Crystals that contain scandium: calculated Young's modulus, Poisson's ratio and volume per atom

Calculations with LDA in VASP have given us the Young's modulus, Poisson's ratio and volume per atom of 7 crystals that contain scandium, which are set out in the table below.

```
crystal,structure,Young's modulus (GPa),Poisson's ratio,volume per atom (Å³)
Sc2ZnSe2S2,Cmm2,26,0.38,24.4
ScPtSb,half-Heusler,158,0.30,20.6
ScPdSb,half-Heusler,140,0.31,20.3
ScInCu2O4,P2/m,110,0.38,12.8
YScN2,Pmmn,351,0.21,12.5
ScZnInO4,R3m,151,0.35,12.2
ScAlO3,R32,287,0.29,9.8
```

There is a general tendency for the Young's modulus to be lower where the Poisson's ratio is higher, even if not every crystal follows it. This tendency does not hold everywhere. ScZnInO4 has a higher Poisson's ratio than ScPdSb (0.35 against 0.31), yet its Young's modulus of 151 GPa is higher than the 140 GPa of ScPdSb.

The calculations do not establish that all of these crystals can be made, and some of them are purely hypothetical.